# Values of elastic constant C11, Debye temperature and minimum direct gap for crystals of space group Fm-3m

This table covers 7 crystals of space group Fm-3m. For each crystal it gives elastic constant C11, Debye temperature and minimum direct gap, as calculated with PBE in GPAW 26.7.0.

```
crystal	C11 (GPa)	elastic Debye temperature (K)	minimum direct gap (eV)
ZrZnF6	170.2	390	6.42
Cs2RbGaF6	64.8	214	5.84
Cs2KGaF6	62.5	247	5.93
Cs2NaGaF6	47.6	241	5.69
Cs2AgSbBr6	32.4	132	1.90
Rb2PtBr6	15.1	108	1.26
Rb2TeBr6	13.9	109	2.27
```

A larger minimum direct gap mostly goes with a higher elastic constant C11. This is a tendency, not a strict rule. Compare Cs2KGaF6 with Cs2RbGaF6. The minimum direct gap of Cs2KGaF6 is larger: 5.93 eV against 5.84 eV. The elastic constant C11 of Cs2KGaF6 is lower: 62.5 GPa against 64.8 GPa. Crystals that contain bromine number 3. Their elastic constant C11 averages 20.5 GPa. The rest average 86.3 GPa. Of the crystals in the table, ZrZnF6 has the highest elastic constant C11, at 170.2 GPa. The lowest elastic constant C11 belongs to Rb2TeBr6, at 13.9 GPa.